The table lists the density of states near the Fermi level and volume per atom of 10 crystals of space group P-6m2, calculated with LDA in VASP.

| crystal | DOS within 0.2 eV of the Fermi level (states/eV per atom) | volume per atom (Å³) |
|---|---|---|
| ScTi6Mo | 1.32 | 16.4 |
| Cr3Co3Ir2 | 1.03 | 11.2 |
| NbVO4 | 0.75 | 10.9 |
| MgSiN2 | 0.60 | 12.6 |
| PtWS4 | 0.53 | 17.8 |
| LiMg7 | 0.38 | 21.2 |
| ZrNbN2 | 0.37 | 10.9 |
| TiNbAlC | 0.34 | 13.7 |
| TaNb2N3 | 0.10 | 10.5 |
| In2CdGeO6 | 0.08 | 12.7 |

No consistent trend connects the volumes per atom to the densities of states near the Fermi level in this set. The highest density of states near the Fermi level belongs to ScTi6Mo with 1.32 states/eV per atom, the lowest density of states near the Fermi level to In2CdGeO6 with 0.08 states/eV per atom. Compared with measurements, LDA tends to give slightly smaller volumes and therefore slightly higher densities.